Calculated density and effective hole mass of crystals that contain lead

A table of 16 crystals that contain lead is given below, with the density and effective hole mass of each. These quantities were computed with PBEsol, and VASP was used for the calculations.

| crystal | density (g/cm³) | hole mass (mₑ) |
|---|---|---|
| ZrHfTiPb3O9 (P3m1) | 8.836 | 0.679 |
| Hg2Pb6Se5S3 (Pm) | 8.213 | 0.252 |
| SrTi2PbO6 (P-6m2) | 6.111 | 2.360 |
| Cs2CdPbF6 (R-3m) | 5.829 | 1.637 |
| PbSbAsO6 (P-31c) | 6.716 | 0.652 |
| CdPbTeSO6 (Pm) | 6.352 | 1.241 |
| Si3Ge2PbC6 (P31m) | 5.891 | 0.500 |
| Ge3Pb5O8 (Imm2) | 8.079 | 2.170 |
| SrTi2PbO6 (I4mm) | 6.680 | 0.959 |
| BaTi2PbO6 (P4mm) | 7.130 | 1.573 |
| Zn3PbTe2Se2 (Pm) | 6.033 | 0.476 |
| Cs4Pb4BrCl11 (Pm) | 4.629 | 2.314 |
| Zn4PbTe4Se (R3m) | 5.947 | 0.318 |
| CsKPb2Br6 (Amm2) | 4.615 | 0.262 |
| HfSnPb2O6 (Pmm2) | 9.674 | 0.622 |
| SnPb4Te5 (I4/mmm) | 7.979 | 0.103 |

The largest effective hole mass in the table is found for SrTi2PbO6 (P-6m2) (2.360 mₑ), and the smallest effective hole mass for SnPb4Te5 (0.103 mₑ). In this table, density and effective hole mass are not related in any clear way. The 3 crystals that contain selenium have a mean effective hole mass of 0.349 mₑ. For the others, a mean of 1.159 mₑ is found. It should be kept in mind that such calculations cannot tell whether every crystal listed here can actually be made. Some are known only from calculations.